### Films that contain sodium: surface energy and mean nearest-neighbour distance

Below are the surface energy and mean nearest-neighbour distance of 8 films that contain sodium. Each value comes from a MACE-MPA-0+D3(BJ) calculation carried out in MACE.

```
crystal         crystal structure    film  surface energy (J/m²)  mean nearest-neighbour distance (Å)
Na4IrO4(001)                 I4/m   9.4 Å                   0.80                                2.083
NaBiS2(11-20)                R-3m   8.0 Å                   0.65                                2.649
NaAgO(110)                 I4/mmm  13.2 Å                   0.56                                2.161
NaMo3Se3(0001)             P6_3/m   6.7 Å                   1.23                                2.641
NaNO2(010)                   Imm2   8.2 Å                   0.56                                1.543
Na3Sb(10-11)             P6_3/mmc   8.3 Å                   0.55                                3.123
NaSbO2(110)                  C2/c   9.2 Å                   0.59                                2.072
Na2S(001)                    Pnma  16.6 Å                   0.69                                2.723
```

In this table, the mean nearest-neighbour distance and the surface energy show no clear relation to each other. Although the mean nearest-neighbour distance of NaBiS2(11-20) (2.649 Å) is close to that of NaMo3Se3(0001) (2.641 Å), their surface energies differ clearly: 0.65 J/m² against 1.23 J/m².